## Table: shear modulus, longitudinal speed of sound and Debye temperature for crystals of space group P2/m

This page gives calculated shear modulus, longitudinal speed of sound and Debye temperature for 11 crystals of space group P2/m. The calculations were done in SevenNet at the SevenNet-l3i5 level.

```
crystal       shear modulus (GPa)  longitudinal speed of sound (km/s)  elastic Debye temperature (K)
YScAl2N4                     63.8                                 7.6                         557.96
Sc2AlInN4                    83.1                                 7.5                         587.47
MgZnSi2O6                    44.9                                 7.3                         519.30
YAl2InN4                     87.4                                 7.3                         575.63
NbMo3                        45.2                                 5.7                         287.93
Al7Co5Pt2                    54.7                                 5.7                         371.46
Al7Co3Ni2Pt2                 39.9                                 5.3                         319.15
LuYF6                        43.4                                 5.2                         385.68
HfTiMo2                      26.5                                 4.5                         212.54
Sn6Se5S                      21.5                                 3.7                         213.59
ZrCrAgSe4                    12.7                                 3.3                         174.71
```

The longitudinal speed of sound ranges from 3.3 km/s for ZrCrAgSe4 up to 7.6 km/s for YScAl2N4. On the whole, the shear modulus and the longitudinal speed of sound go up together: a higher shear modulus tends to come with a higher longitudinal speed of sound. YAl2InN4 and YScAl2N4 do not follow this. The shear modulus of YAl2InN4 is higher (87.4 GPa versus 63.8 GPa), but its longitudinal speed of sound of 7.3 km/s is lower than the 7.6 km/s of YScAl2N4. Looking at the 3 crystals that contain nitrogen, their longitudinal speed of sound averages 7.5 km/s. The other crystals average 5.1 km/s.

Not every crystal in this list is necessarily one that can be made, since calculations of this kind don't show that, and some exist only on paper.